Here we give the maximum atomic spin moment and defect formation energy of 11 point defects in crystals that contain cobalt. The values come from PBEsol calculations in GPAW 26.7.0.

| crystal | crystal structure | defect | max. spin moment of an atom (μB) | defect formation energy (eV) |
|---|---|---|---|---|
| GaFe2Co3 | P4/mmm | Co vacancy (next to 6 Co and 8 Fe), cell of 23 atoms | 2.75 | 1.698 |
| CrCoS2Br2 | – | Co vacancy, sheet, cell of 35 atoms | 2.59 | 1.909 |
| CoCuAg2 | Cm | Co-on-Ag antisite (next to 7 Ag, 3 Co and 2 Cu), cell of 24 atoms | 1.75 | 0.307 |
| ZrCo2 | cubic Laves | Co-on-Zr antisite, cell of 24 atoms | 1.19 | 0.183 |
| Al3CoAg2 | P3m1 | Co-on-Ag antisite (next to 6 Ag, 3 Al and 3 Co), cell of 24 atoms | 1.12 | 0.165 |
| Co3NiSi8 | Cmmm | Co-on-Si antisite (next to 2 Co and 2 Ni), cell of 24 atoms | 1.07 | 1.394 |
| AlCoNiRu | F-43m | Al-on-Ni antisite, cell of 32 atoms | 0.97 | −1.835 |
| CoSi2 | fluorite | Co-on-Si antisite, cell of 24 atoms | 0.51 | 2.849 |
| Zn11Co2 | I-43m | Zn vacancy (site 2 of 3), cell of 25 atoms | 0.41 | 0.907 |
| Al2CoAg | P4/mmm | Co-on-Ag antisite, −2.4% biaxial strain in the (001) plane, cell of 32 atoms | 0.32 | −0.144 |
| Ga3Co2Ir | P4/mmm | Ga vacancy (next to 8 Co and 6 Ga), cell of 23 atoms | 0.00 | 2.059 |

Knowing the defect formation energy of a crystal here does not tell us much about its maximum atomic spin moment. The defect formation energy is highest for the Co-on-Si antisite in CoSi2 (2.849 eV) and lowest for the Al-on-Ni antisite in AlCoNiRu (−1.835 eV). Each defect is neutral, and its energy is for exchange of atoms with the pure elements.